Calculations with PBE in VASP provided the density of states near the Fermi level and substitution energy of the 17 nitrogen-doped crystals in the table.

| crystal | crystal structure | defect | DOS within 0.4 eV of the Fermi level (states/eV per atom) | substitution energy (eV) |
|---|---|---|---|---|
| Hf2S | P6_3/mmc | N-doped, cell of 24 atoms | 0.40 | 0.8 |
| La2C3 | I-43d | N-doped, cell of 40 atoms | 0.59 | -1.3 |
| YB2 | P6/mmm | N-doped, −1% biaxial strain in the (0001) plane, cell of 24 atoms | 0.30 | 0.2 |
| WSi2C3 | P3m1 | N-doped, cell of 48 atoms | 0.31 | -1.2 |
| RhO2 | P4_2/mnm | N-doped, cell of 24 atoms | 0.56 | 2.3 |
| HfNbC2 | P-6m2 | N-doped, cell of 36 atoms | 0.43 | -1.6 |
| NbSi3C4 | P3m1 | N-doped, cell of 32 atoms | 0.27 | -1.5 |
| HfTiC2 | R-3m | N-doped, cell of 28 atoms | 0.16 | -2.0 |
| YTaC2 | R-3m | N-doped, cell of 28 atoms | 0.17 | -2.1 |
| ZrHf2C3 | Immm | N-doped, cell of 30 atoms | 0.14 | -2.1 |
| TiTa2C3 | C2/m | N-doped, −0.75% biaxial strain in the (11-20) plane, cell of 24 atoms | 0.32 | -0.7 |
| Hf2W2C3 | R-3m | N-doped, cell of 28 atoms | 0.44 | -0.7 |
| CuO | P4_2/mmc | N-doped, cell of 32 atoms | 0.55 | 2.6 |
| GePb2C | R3m | N-doped, cell of 28 atoms | 0.35 | -1.1 |
| Hf2TiC3 | P-3m1 | N-doped, cell of 24 atoms | 0.17 | -2.0 |
| Ti3NbC4 | R-3m | N-doped, cell of 32 atoms | 0.27 | -1.8 |
| SrNb2PbO6 | P4/mmm | N-doped, cell of 30 atoms | 0.27 | 2.1 |

In general, the substitution energy is higher where the density of states near the Fermi level is higher. Although the density of states near the Fermi level of N-doped La2C3 (0.59 states/eV per atom) is higher than that of N-doped SrNb2PbO6 (0.27 states/eV per atom), the substitution energy of N-doped La2C3 (-1.3 eV) is lower than that of N-doped SrNb2PbO6 (2.1 eV). Averaged over the 3 crystals that contain oxygen, the substitution energy is 2.3 eV, while the other crystals give a mean of -1.2 eV. Defect energies are for the neutral charge state and for exchange of atoms with the elements in their pure form.